Calculated values of density, band gap, maximum atomic spin moment and mean nearest-neighbour distance follow for 7 crystals that contain iron. Method: BLYP. Program: SIESTA.

| crystal | structure | density (g/cm³) | band gap (eV) | max. spin moment of an atom (μB) | mean nearest-neighbour distance (Å) |
|---|---|---|---|---|---|
| Rb2NaFeF6 | Fm-3m | 3.7 | 1.67 | 4.13 | 2.237 |
| Cs2NaFeF6 | Fm-3m | 4.3 | 1.71 | 4.12 | 2.278 |
| CrFe3O6 | R3 | 5.0 | 0.40 | 3.75 | 1.950 |
| Mn2FeSnO6 | R3 | 5.5 | 0.00 | 4.41 | 2.021 |
| TaFePb2O6 | Fm-3m | 9.1 | 0.41 | 3.98 | 2.198 |
| MnFeCo2Ni2Pt2 | Pmmm | 11.5 | 0.00 | 3.45 | 2.619 |
| FeCoNiPt | Pmmm | 11.7 | 0.00 | 2.93 | 2.614 |

Crystals with a larger band gap mostly have a lower density. An exception: Cs2NaFeF6 has a larger band gap than Rb2NaFeF6 (1.71 eV, 1.67 eV), but a higher density (4.3 g/cm³, 3.7 g/cm³).

Expect the BLYP band gaps to be smaller than measured gaps, as is usual for this method.